Table of formation energy, band gap and refractive index for crystals of three elements

The table holds calculated formation energy, band gap and refractive index. It covers 17 crystals of three elements. The method is PBE, and the program is Quantum ESPRESSO 7.5.

| crystal | structure | formation energy (eV/atom) | band gap (eV) | long-wavelength refractive index |
|---|---|---|---|---|
| MgCdTe2 | P-4m2 | -0.66 | 1.4 | 2.63 |
| GaAlN2 | P-4m2 | -0.91 | 2.7 | 2.29 |
| Ga2CdSe4 | I-4 | -0.62 | 1.3 | 2.74 |
| ZrSnO4 | I4_1/amd | -2.25 | 2.6 | 2.25 |
| CsK3Cl4 | Pm-3m | -1.97 | 4.6 | 1.52 |
| YAlN2 | C2/m | -1.31 | 2.0 | 2.43 |
| Na4Br3F | Pm-3m | -1.80 | 4.2 | 1.61 |
| TaAlO4 | I-4m2 | -2.87 | 2.4 | 2.09 |
| RbBF4 | P4/mbm | -2.38 | 6.0 | 1.52 |
| Li2PtH4 | I4/mmm | -0.43 | 1.9 | 2.16 |
| MgSiN2 | Pna2_1 | -1.17 | 4.0 | 2.09 |
| Ca3PbF8 | Pm-3m | -3.53 | 5.1 | 1.59 |
| Li4H3Cl | Pm-3m | -0.66 | 4.1 | 1.90 |
| LiAgF2 | I-42d | -1.93 | 1.3 | 1.67 |
| Li8Se3O | Pm-3m | -1.30 | 2.4 | 2.05 |
| Li2CO3 | C2/c | -1.94 | 5.1 | 1.54 |
| Mg4Se3S | Pm-3m | -1.27 | 1.9 | 2.51 |

The mean refractive index is 1.60 for the 4 crystals that contain fluorine. For the remaining crystals it is 2.17. A larger band gap tends to go with a lower refractive index. GaAlN2 and LiAgF2 run against this tendency. The band gap of GaAlN2 is larger, at 2.7 eV against 1.3 eV. Yet its refractive index is higher, at 2.29 against 1.67. PBE tends to give band gaps below the measured values.